Calculated maximum gap near the Fermi level, change in volume per atom, substitution energy and distance to the site's neighbours of point defects in crystals that contain gallium

For 7 point defects in crystals that contain gallium, the maximum gap near the Fermi level, change in volume per atom, substitution energy and distance to the site's neighbours were calculated with PBEsol using the unnamed plane-wave code and are given below.

| crystal | crystal structure | defect | max. gap near the Fermi level (eV) | change in volume (%) | substitution energy (eV) | mean distance to neighbours (Å) |
|---|---|---|---|---|---|---|
| Ga2Se3 | Cc | Bi-doped, cell of 50 atoms | 0.694 | 0.99 | 1.80 | 2.7036 |
| Ga2TeS2 | I4_1md | I-doped, cell of 30 atoms | 1.613 | 1.79 | 0.82 | 2.6617 |
| GaP | wurtzite | Cd-doped, −0.75% biaxial strain in the (0001) plane, cell of 36 atoms | 1.194 | 0.83 | 1.51 | 2.4723 |
| Sc4Al2GaInN8 | P2/m | Zn-doped, cell of 32 atoms | 0.874 | 0.98 | 3.46 | 2.2222 |
| InGaZnO4 | R3m | Ir-doped, cell of 28 atoms | 0.715 | 1.83 | 6.09 | 2.0285 |
| Ga3AlN4 | P3m1 | C-doped, cell of 32 atoms | 1.900 | 0.67 | 3.56 | 1.9566 |
| ZnGa2S4 | I-4 | N-doped, cell of 35 atoms | 1.952 | −1.81 | 2.64 | 1.9266 |

The largest change in volume per atom belongs to Ir-doped InGaZnO4 (1.83 %), the smallest to N-doped ZnGa2S4 (−1.81 %). In most cases, the change in volume per atom is smaller where the maximum gap near the Fermi level is larger. Compared with Zn-doped Sc4Al2GaInN8, I-doped Ga2TeS2 has a larger maximum gap near the Fermi level, 1.613 eV against 0.874 eV, and nevertheless a larger change in volume per atom, 1.79 % against 0.98 %. Only neutral defects are treated, with energies computed for exchange of atoms with the pure elements.